Longitudinal speed of sound and Young's modulus across crystals of space group Cm that contain carbon

Longitudinal speed of sound and Young's modulus, calculated with MACE-MPA-0 in MACE, for 15 crystals of space group Cm that contain carbon. Values are below.

| crystal | longitudinal speed of sound (km/s) | Young's modulus (GPa) |
|---|---|---|
| GeSn3C2 | 4.6 | 79 |
| Ge7C | 4.6 | 86 |
| Si5Ge3C2 | 6.0 | 95 |
| ZrSi3Ge2C2 | 5.6 | 102 |
| Si5Ge2C3 | 7.4 | 153 |
| Nb3Si4Ge2C5 | 6.2 | 175 |
| TaNb2VC2 | 6.0 | 213 |
| TaNbC2 | 6.4 | 232 |
| Zr2HfMoC2N2 | 6.2 | 251 |
| Ta2Nb4C3 | 6.1 | 261 |
| ZrCrCN | 7.1 | 268 |
| TaVCN | 6.5 | 290 |
| HfCrCN | 6.1 | 311 |
| TaNb4VC2N4 | 7.6 | 327 |
| TiCrCN | 8.2 | 329 |

Young's modulus runs from 79 GPa for GeSn3C2 up to 329 GPa for TiCrCN. Crystals with a higher Young's modulus mostly have a higher longitudinal speed of sound too. Not without exceptions.

HfCrCN and Si5Ge2C3 go against this. Young's modulus: 311 GPa for HfCrCN, 153 GPa for Si5Ge2C3. Longitudinal speed of sound: 6.1 km/s for HfCrCN, 7.4 km/s for Si5Ge2C3. So HfCrCN has the higher Young's modulus but the lower longitudinal speed of sound. The 6 crystals that contain germanium average 115 GPa in Young's modulus. The others average 276 GPa. TiCrCN 329 GPa, ZrCrCN 268 GPa, HfCrCN 311 GPa. Going down the group, Young's modulus changes direction along the way.